Calculated volume per atom, formation energy and band gap for crystals that contain oxygen

The data cover 12 crystals that contain oxygen. For each one the table gives the volume per atom, formation energy and band gap. We calculated them with PBE, using the unnamed code. PBE tends to overestimate volumes slightly. The densities it gives are then slightly too low.

| crystal | volume per atom (Å³) | formation energy (eV/atom) | band gap (eV) |
|---|---|---|---|
| IrO2 (P4_2/mnm) | 10.871 | -0.7920 | 0.0 |
| ZnSnO3 (Pnma) | 11.464 | -1.4518 | 1.1 |
| YTaO4 (P-4m2) | 11.675 | -3.0269 | 2.4 |
| LiHf2FeO6 (R3) | 11.685 | -2.5936 | 1.0 |
| Mg3CdCu4O8 (Amm2) | 11.881 | -1.3279 | 0.0 |
| TaNbP2O10 (P4mm) | 12.446 | -2.5076 | 3.2 |
| NaHf2HO5 (Cm) | 13.024 | -2.6271 | 3.0 |
| BaSrHfRuO6 (F-43m) | 13.595 | -2.5421 | 0.0 |
| KLaHf2O6 (Imm2) | 13.993 | -3.2101 | 4.0 |
| Ca2In2O5 (Ima2) | 14.616 | -2.1066 | 1.0 |
| CuAgO (Cmme) | 15.808 | -0.2708 | 0.2 |
| InAgO (Cmme) | 20.757 | -0.3010 | 0.0 |

As a rule of thumb, a higher formation energy comes with a smaller band gap in this table. Some crystals do not follow it. ZnSnO3 is an exception. Its formation energy is higher than that of BaSrHfRuO6 (-1.4518 eV/atom against -2.5421 eV/atom). Yet its band gap is larger: 1.1 eV against 0.0 eV. The highest formation energy belongs to CuAgO (-0.2708 eV/atom). The lowest formation energy belongs to KLaHf2O6 (-3.2101 eV/atom). LiHf2FeO6 and NaHf2HO5 have nearly the same formation energy (-2.5936 eV/atom and -2.6271 eV/atom). Their band gap differs clearly: 1.0 eV against 3.0 eV.